## Maximum gap near the Fermi level, distance to the site's neighbours and change in volume per atom for a set of point defects in crystals that contain tellurium

Below are 7 point defects in crystals that contain tellurium with their maximum gap near the Fermi level, distance to the site's neighbours and change in volume per atom, all calculated with rev-vdW-DF2 using VASP.

\begin{tabular}{lrrrrr}
\hline
crystal & crystal structure & defect & max. gap near the Fermi level (eV) & mean distance to neighbours (Å) & change in volume (\%) \\
\hline
SnBi4Te7 & P-3m1 & 8.33\% Pb & 0.280 & 3.2288 & -0.716 \\
GeBi2Sb2Te7 & P3m1 & 14.3\% P & 0.210 & 2.9201 & -6.928 \\
IrTe6I3 & R-3c & Pt-doped, cell of 40 atoms & 0.706 & 2.7345 & -0.073 \\
Mo2TeSe2S & P3m1 & I-doped, cell of 24 atoms & 0.526 & 2.7605 & -0.530 \\
Sb2TeSe2 & R-3m & Si-doped, cell of 35 atoms & 0.254 & 2.8693 & -2.086 \\
SnBiSbTe4 & R3m & P-doped, cell of 28 atoms & 0.219 & 2.9761 & -2.946 \\
ScGe2SbTe5 & P3m1 & Sn-doped, cell of 36 atoms & 0.345 & 3.1476 & 0.027 \\
\hline
\end{tabular}

Crystals with a larger change in volume per atom mostly have a larger maximum gap near the Fermi level. Sn-doped ScGe2SbTe5 breaks this tendency: its change in volume per atom is larger than that of Pt-doped IrTe6I3 (0.027 % against −0.073 %), yet its maximum gap near the Fermi level is smaller (0.345 eV against 0.706 eV). The largest maximum gap near the Fermi level belongs to Pt-doped IrTe6I3, at 0.706 eV, and the smallest maximum gap near the Fermi level to GeBi2Sb2Te7 with 14.3% P, at 0.210 eV. Those that contain antimony, 4 in all, average 0.257 eV in maximum gap near the Fermi level. The remaining crystals average 0.504 eV.